## Data brief on films with (10-10) faces: minimum direct gap and electron affinity

For 7 films with (10-10) faces, I give the minimum direct gap and electron affinity below. These are calculated values, obtained with PBE+D3(BJ) as implemented in VASP 6.6.1. The crystal structures were relaxed beforehand with PBEsol.

```
crystal	crystal structure	film	minimum direct gap (eV)	electron affinity (eV)
SiC(10-10)	P6_3mc	8.0 Å, H-capped	2.752	2.28
Mg2ZnO3(10-10)	P-3m1	5.2 Å	1.296	4.23
CaMgO2(10-10)	R-3m	5.5 Å	2.216	2.30
AlN(10-10)	wurtzite	8.1 Å	2.657	3.05
InAs(10-10)	wurtzite	3.7 Å	1.403	3.62
CdPbS2(10-10)	R-3m	4.6 Å	1.719	3.73
ZnSe(10-10)	wurtzite	13.8 Å	1.682	3.93
```

SiC(10-10) has the largest minimum direct gap here (2.752 eV), while Mg2ZnO3(10-10) has the smallest (1.296 eV). On the whole, a larger minimum direct gap mostly comes with a smaller electron affinity here. AlN(10-10) and CaMgO2(10-10) do not fit the tendency. With 2.657 eV against 2.216 eV, AlN(10-10) has the larger minimum direct gap, while its electron affinity of 3.05 eV is larger than the 2.30 eV of CaMgO2(10-10).